**Densities of crystals of space group Cm that contain arsenic**

The table below lists the densities of 9 crystals of space group Cm that contain arsenic, as calculated with PBE in the unnamed plane-wave code. It should be kept in mind that the mean atomic mass is determined by the formula, not by the calculations.

| crystal | mean atomic mass (u) | density (g/cm³) |
|---|---|---|
| Al6AsP5 | 32.6 | 2.469 |
| Al4SbAs2P | 51.3 | 3.503 |
| Al2SbAs2P | 59.4 | 3.931 |
| Ga6AsP5 | 54.0 | 4.169 |
| Sr4LiGaAs4 | 72.7 | 4.276 |
| Ga2AsP | 61.3 | 4.583 |
| In6AsP5 | 76.6 | 4.665 |
| In4SbAs2P | 95.2 | 5.200 |
| In6As5P | 91.2 | 5.213 |

In general, the density increases with the mean atomic mass, although the correspondence is not strict. Al2SbAs2P departs from this tendency. Its mean atomic mass is higher than that of Ga6AsP5 (59.4 u against 54.0 u), yet its density is lower (3.931 g/cm³ against 4.169 g/cm³). Density is the mean atomic mass divided by the volume per atom. For Al2SbAs2P, the volume per atom is 25.1 Å³, against 21.5 Å³ for Ga6AsP5, and this larger volume more than offsets its heavier atoms. That is why Al2SbAs2P is the less dense crystal. Volumes calculated with PBE tend to be slightly larger than measured ones, so the densities are correspondingly a little too low.